The minimum direct gap and mean nearest-neighbour distance in this table rest on calculations with PBEsol in GPAW 26.7.0 and cover 16 crystals of four elements. The calculations do not produce the mean atomic mass. The formula alone determines it.

\begin{tabular}{lrrrr}
\hline
crystal & structure & minimum direct gap (eV) & mean nearest-neighbour distance (Å) & mean atomic mass (u) \\
\hline
KAl2TlF8 & Cmmm & 5.783 & 1.987 & 37.45 \\
NaTi2BiO6 & Fm-3m & 1.723 & 2.089 & 42.37 \\
HfTiGe2O6 & Fm-3m & 1.695 & 2.107 & 46.76 \\
K2GeSnCl6 & Pm & 2.801 & 2.586 & 48.22 \\
Sr2NbSbO6 & I4/m & 1.157 & 2.129 & 48.59 \\
ScCuW2O8 & P2 & 1.010 & 1.889 & 50.35 \\
ScInTl2F6 & Fm-3m & 2.205 & 2.298 & 68.25 \\
Ge4TeSeS2 & Cm & 0.196 & 2.577 & 70.15 \\
GaAgHg2S4 & Pmn2\_1 & 0.195 & 2.391 & 88.38 \\
ZnCd2Te2S & P3m1 & 0.228 & 2.579 & 96.24 \\
Ba2TlPCl2 & P-6m2 & 0.612 & 3.174 & 96.82 \\
MgZnHg2Se4 & Pmm2 & 0.152 & 2.561 & 100.84 \\
TaCu3Te3Se & R3m & 1.602 & 2.491 & 104.17 \\
CsRbGe2I6 & P4/mmm & 0.312 & 3.170 & 112.50 \\
HgPb2SeS2 & P3m1 & 0.452 & 2.873 & 126.35 \\
SnPb2Te2Se & P-3m1 & 0.192 & 3.097 & 144.55 \\
\hline
\end{tabular}

The minimum direct gap and the mean atomic mass mostly run in opposite directions: a larger minimum direct gap usually comes with a lower mean atomic mass. Against the trend, the mean atomic mass of TaCu3Te3Se is higher than that of Ge4TeSeS2, 104.17 u against 70.15 u, although its minimum direct gap is larger, 1.602 eV against 0.196 eV.